**Crystals of four elements compared by band gaps**

This entry covers 7 crystals of four elements. Their band gaps were calculated with HSE06@PBE, using GPAW. PBE was used for the preceding structure relaxation. The mean atomic mass is not a calculated result. It follows from the formula.

\begin{tabular}{lrr}
\hline
crystal & band gap (eV) & mean atomic mass (u) \\
\hline
Zn2Be2SeS3 (P3m1) & 3.13 & 40 \\
Sr3Nb2CdO9 (P-3m1) & 4.80 & 47 \\
LiAgPdO2 (Imm2) & 2.14 & 51 \\
Mg4Zn4TeSe7 (Pm) & 1.88 & 65 \\
Al8Bi2SbAs5 (I-42m) & 1.04 & 71 \\
Cs2TlBiCl6 (Fm-3m) & 2.82 & 89 \\
Cs2PdBiAs (Amm2) & 1.04 & 131 \\
\hline
\end{tabular}

Split the table into the 3 crystals that contain bismuth and the rest. The mean band gap is 1.63 eV for the first group and 2.99 eV for the second. Sorting by mean atomic mass roughly sorts by band gap in the opposite direction. The match is not exact. Cs2TlBiCl6 and Mg4Zn4TeSe7 do not fit the tendency. The mean atomic mass is 89 u for Cs2TlBiCl6 and 65 u for Mg4Zn4TeSe7. The band gap is 2.82 eV for Cs2TlBiCl6 and 1.88 eV for Mg4Zn4TeSe7, so the band gap of Cs2TlBiCl6 is larger.